Calculated maximum zone-centre phonon frequency without LO shift, volume per atom, transverse speed of sound and elastic constant C44 of crystals that contain molybdenum

Listed here are 8 crystals that contain molybdenum with their maximum zone-centre phonon frequency without LO shift, volume per atom, transverse speed of sound and elastic constant C44, calculated with HSE06 in the unnamed code.

| crystal | structure | max. phonon at Γ, no LO shift (cm⁻¹) | volume per atom (Å³) | transverse speed of sound (km/s) | C44 (GPa) |
|---|---|---|---|---|---|
| VMoSi2C4 | P3m1 | 847.33 | 11.0 | 3.92 | 44 |
| Ti2AlMo | P4/mmm | 321.38 | 16.0 | 3.25 | 44 |
| NbWMo2 | P4/mmm | 279.77 | 16.0 | 3.17 | 98 |
| TaW2Mo | Heusler | 230.50 | 16.2 | 2.73 | 104 |
| Al5Mo | R32 | 411.77 | 15.2 | 4.78 | 107 |
| NbCu6Mo | P4/mmm | 248.87 | 13.0 | 2.44 | 113 |
| HfMoSi | P-62m | 407.64 | 16.4 | 3.01 | 118 |
| TaMo2N3 | R32 | 569.72 | 10.1 | 4.31 | 175 |

The highest transverse speed of sound in the table is that of Al5Mo, 4.78 km/s. The lowest is that of NbCu6Mo, 2.44 km/s. Where the transverse speed of sound is higher, the maximum zone-centre phonon frequency without LO shift is usually higher too. Al5Mo and VMoSi2C4 go against this tendency. The transverse speed of sound of Al5Mo is higher (4.78 km/s against 3.92 km/s), yet its maximum zone-centre phonon frequency without LO shift is lower (411.77 cm⁻¹ against 847.33 cm⁻¹).